Below are ionisation energy, electron affinity and minimum direct gap of 10 films that contain oxygen. All values come from LDA+U calculations run in SIESTA 5.4.2. Relaxation was done separately, with PBEsol, ahead of these calculations.

```json
[
  {"crystal": "MgV2O6(110)", "crystal structure": "C2/m", "film": "13.0 Å", "ionisation energy (eV)": 7.53, "electron affinity (eV)": 5.165, "minimum direct gap (eV)": 2.404},
  {"crystal": "TiO2(110)", "crystal structure": "I4_1/amd", "film": "4.0 Å", "ionisation energy (eV)": 6.12, "electron affinity (eV)": 3.845, "minimum direct gap (eV)": 2.275},
  {"crystal": "TiGeO4(010)", "crystal structure": "Cmmm", "film": "9.6 Å", "ionisation energy (eV)": 7.58, "electron affinity (eV)": 6.567, "minimum direct gap (eV)": 1.011},
  {"crystal": "MgTiO3(11-20)", "crystal structure": "R-3", "film": "10.1 Å", "ionisation energy (eV)": 6.97, "electron affinity (eV)": 3.775, "minimum direct gap (eV)": 3.203},
  {"crystal": "Sr2ZrTiO6(100)", "crystal structure": "I4/m", "film": "8.4 Å", "ionisation energy (eV)": 6.10, "electron affinity (eV)": 2.841, "minimum direct gap (eV)": 3.258},
  {"crystal": "TaVO5(010)", "crystal structure": "P2_1/m", "film": "7.4 Å", "ionisation energy (eV)": 6.72, "electron affinity (eV)": 4.994, "minimum direct gap (eV)": 1.821},
  {"crystal": "Cu2O(111)", "crystal structure": "Pn-3m", "film": "4.9 Å", "ionisation energy (eV)": 5.82, "electron affinity (eV)": 4.771, "minimum direct gap (eV)": 1.129},
  {"crystal": "HfTiO4(001)", "crystal structure": "P2_1", "film": "10.2 Å", "ionisation energy (eV)": 4.38, "electron affinity (eV)": 1.474, "minimum direct gap (eV)": 2.902},
  {"crystal": "ZrTiO4(100)", "crystal structure": "Pmma", "film": "9.7 Å", "ionisation energy (eV)": 6.58, "electron affinity (eV)": 3.967, "minimum direct gap (eV)": 3.085},
  {"crystal": "YVO4(110)", "crystal structure": "I4_1/amd", "film": "7.5 Å", "ionisation energy (eV)": 7.58, "electron affinity (eV)": 4.748, "minimum direct gap (eV)": 2.829}
]
```

TiGeO4(010) has the largest electron affinity (6.567 eV), HfTiO4(001) the smallest (1.474 eV). Where the minimum direct gap is larger, the electron affinity is smaller in most cases. The comparison between MgV2O6(110) and Cu2O(111) breaks the pattern. The minimum direct gap is 2.404 eV for MgV2O6(110) and 1.129 eV for Cu2O(111), but the electron affinity of MgV2O6(110), 5.165 eV, is larger than the 4.771 eV found for Cu2O(111).